## Calculated formation energy and volume per atom of crystals of three elements

Below are the formation energy and volume per atom of 12 crystals of three elements, as calculated using PBEsol in VASP. The mean atomic mass is derived from the formula, not from the calculations.

| crystal | structure | formation energy (eV/atom) | mean atomic mass (u) | volume per atom (Å³) |
|---|---|---|---|---|
| Cu2AuBr3 | P3m1 | −0.180 | 94.0 | 23.541 |
| In3AgO2 | R-3m | −0.315 | 80.7 | 21.083 |
| Zr6In2Ni | P-62m | −0.299 | 92.9 | 20.863 |
| ZrPtGe2 | Pmc2_1 | −0.550 | 107.9 | 17.561 |
| Cu3TeSe | Pm | −0.066 | 79.4 | 17.526 |
| Ta3Nb2Ru5 | P4/mmm | −0.246 | 123.4 | 15.522 |
| In2MoB2 | Imm2 | 0.394 | 69.4 | 15.265 |
| CrMoO6 | P42_12 | −1.736 | 30.5 | 13.508 |
| Fe3NiAs4 | Pm | −0.334 | 65.7 | 12.983 |
| TiZn2Ni | Heusler | −0.245 | 59.3 | 12.977 |
| NiHgO2 | P2_1/c | −0.596 | 72.8 | 12.670 |
| Al2Co5Cu | P3m1 | −0.059 | 51.5 | 11.296 |

- At the top of the range for volume per atom is Cu2AuBr3, with 23.541 Å³. At the bottom is Al2Co5Cu, with 11.296 Å³.
- A higher mean atomic mass tends to go with a larger volume per atom, although not in every case.
- Ta3Nb2Ru5 and In3AgO2 are an exception: the mean atomic mass of Ta3Nb2Ru5 is higher (123.4 u against 80.7 u), but its volume per atom of 15.522 Å³ is smaller than that of In3AgO2 (21.083 Å³).
- Another exception concerns NiHgO2 and CrMoO6. Although NiHgO2 has the higher mean atomic mass of the two, 72.8 u as opposed to 30.5 u, its volume per atom of 12.670 Å³ is smaller than the 13.508 Å³ found for CrMoO6.